Table of formation energy and volume per atom for crystals of three elements

We calculate the formation energy and volume per atom of 10 crystals of three elements. We use PBEsol and run the calculations in GPAW. The table below shows the results. The column of mean atomic mass needs no calculation. The formula determines it.

| crystal | mean atomic mass (u) | formation energy (eV/atom) | volume per atom (Å³) |
|---|---|---|---|
| La4Ti3O12 (R-3) | 46.9 | -3.42 | 12.100 |
| SrAs2S6 (P-31m) | 47.8 | -0.35 | 23.148 |
| NiPdSi2 (P2_1/m) | 55.3 | -0.58 | 13.288 |
| Sb4N3F3 (C2/m) | 58.6 | -0.58 | 15.134 |
| Zr4As4C (I4/mmm) | 75.2 | -0.37 | 25.671 |
| Hf3SnS8 (I-42m) | 75.9 | -1.17 | 20.114 |
| Ge3SnSe4 (Pm) | 81.6 | -0.29 | 22.999 |
| CdHgO2 (P3m1) | 86.2 | -0.63 | 16.877 |
| Sn4Se3S (Pm-3m) | 93.0 | -0.44 | 25.582 |
| Pb3SeO2 (I4/mmm) | 122.1 | -0.59 | 21.550 |

The table shows a trend. The formation energy is usually higher in crystals whose volume per atom is larger. An exception is Hf3SnS8 against NiPdSi2: Hf3SnS8 has the larger volume per atom of the two (20.114 Å³ against 13.288 Å³), yet its formation energy of -1.17 eV/atom is lower than that of NiPdSi2 (-0.58 eV/atom). The volume per atom ranges from 12.100 Å³ for La4Ti3O12 to 25.671 Å³ for Zr4As4C. Group the crystals. Those that contain selenium (3 of them) average 23.377 Å³ in volume per atom. The remaining ones average 18.047 Å³.